Crystals of space group C2/m: calculated longitudinal speed of sound and refractive index

We calculated the longitudinal speed of sound and refractive index of 11 crystals of space group C2/m with PBEsol in the unnamed code. The results are collected in the table below.

```json
[
  {"crystal": "Ba2Nb2O7", "longitudinal speed of sound (km/s)": 4.14, "long-wavelength refractive index": 1.829},
  {"crystal": "Mg2SiGeO6", "longitudinal speed of sound (km/s)": 8.23, "long-wavelength refractive index": 1.927},
  {"crystal": "Y2Si2O7", "longitudinal speed of sound (km/s)": 7.45, "long-wavelength refractive index": 1.812},
  {"crystal": "ThZr2O6", "longitudinal speed of sound (km/s)": 5.75, "long-wavelength refractive index": 2.128},
  {"crystal": "HfGeO4", "longitudinal speed of sound (km/s)": 5.34, "long-wavelength refractive index": 1.999},
  {"crystal": "LuYO3", "longitudinal speed of sound (km/s)": 5.27, "long-wavelength refractive index": 2.136},
  {"crystal": "Mg2Nb2O7", "longitudinal speed of sound (km/s)": 6.25, "long-wavelength refractive index": 1.941},
  {"crystal": "Al2Ga2GeO8", "longitudinal speed of sound (km/s)": 7.74, "long-wavelength refractive index": 1.894},
  {"crystal": "Ca2Nb2O7", "longitudinal speed of sound (km/s)": 6.03, "long-wavelength refractive index": 1.902},
  {"crystal": "ZrIn2F6", "longitudinal speed of sound (km/s)": 2.41, "long-wavelength refractive index": 1.828},
  {"crystal": "Sr2Nb2O7", "longitudinal speed of sound (km/s)": 5.31, "long-wavelength refractive index": 1.862}
]
```

Of all crystals in the table, LuYO3 has the highest refractive index and Y2Si2O7 the lowest. There is no clear trend linking the refractive index to the longitudinal speed of sound in this set of crystals. The series Mg2Nb2O7 1.941, Ca2Nb2O7 1.902, Sr2Nb2O7 1.862, Ba2Nb2O7 1.829 differs in one element only, which moves down a group of the periodic table. Along the series the refractive index decreases at every step.